**Results for crystals of space group I4/m: formation energy, shear modulus and bulk modulus**

The table below covers 18 crystals of space group I4/m. Its columns give the formation energy, shear modulus and bulk modulus. None of these values was measured. They come from MACE-MPA-0 calculations in MACE.

| crystal | formation energy (eV/atom) | shear modulus (GPa) | bulk modulus (GPa) |
|---|---|---|---|
| Zr4HfO10 | -3.49 | 85.7 | 233.9 |
| Ba4CaO5 | -2.63 | 37.4 | 66.0 |
| Ba4SrO5 | -2.63 | 36.8 | 65.9 |
| Mg4CdO5 | -2.44 | 88.8 | 142.3 |
| Sr5TeSe4 | -2.00 | 26.0 | 38.8 |
| ScHf4N5 | -1.89 | 150.5 | 271.4 |
| YSc4N5 | -1.88 | 147.1 | 177.4 |
| Zr4HfN5 | -1.76 | 128.3 | 255.5 |
| Sc4AlN5 | -1.74 | 150.4 | 213.9 |
| Zr5CN4 | -1.62 | 149.6 | 243.9 |
| Sc4GaN5 | -1.54 | 131.7 | 195.5 |
| Hf4CrN5 | -1.53 | 106.5 | 233.1 |
| Sc4InN5 | -1.51 | 139.1 | 184.0 |
| Na4RuO4 | -1.39 | 25.0 | 41.9 |
| BaPt4Si4 | -0.85 | 58.2 | 137.5 |
| Al4Rh | -0.42 | 33.7 | 128.7 |
| NiRu4Si10 | -0.40 | 56.7 | 173.0 |
| NbNi4 | -0.22 | 84.2 | 207.9 |

ScHf4N5 has the highest bulk modulus in the table, at 271.4 GPa. Sr5TeSe4 has the lowest bulk modulus, at 38.8 GPa. In most cases a higher bulk modulus goes with a higher shear modulus.

Take Zr4HfO10 and YSc4N5. The bulk modulus of Zr4HfO10 is higher, 233.9 GPa against 177.4 GPa. But its shear modulus is lower, 85.7 GPa against 147.1 GPa. Compare Zr4HfN5 with Sc4AlN5 as well. For Zr4HfN5, the bulk modulus is higher: 255.5 GPa against 213.9 GPa. The shear modulus of Zr4HfN5 is lower all the same, with 128.3 GPa against 150.4 GPa. Look at Sc4AlN5 213.9 GPa, Sc4GaN5 195.5 GPa, Sc4InN5 184.0 GPa. One element goes down the group, and the bulk modulus drops step by step. The 4 crystals that contain hafnium have a mean bulk modulus of 248.5 GPa. For the others the mean is 144.1 GPa.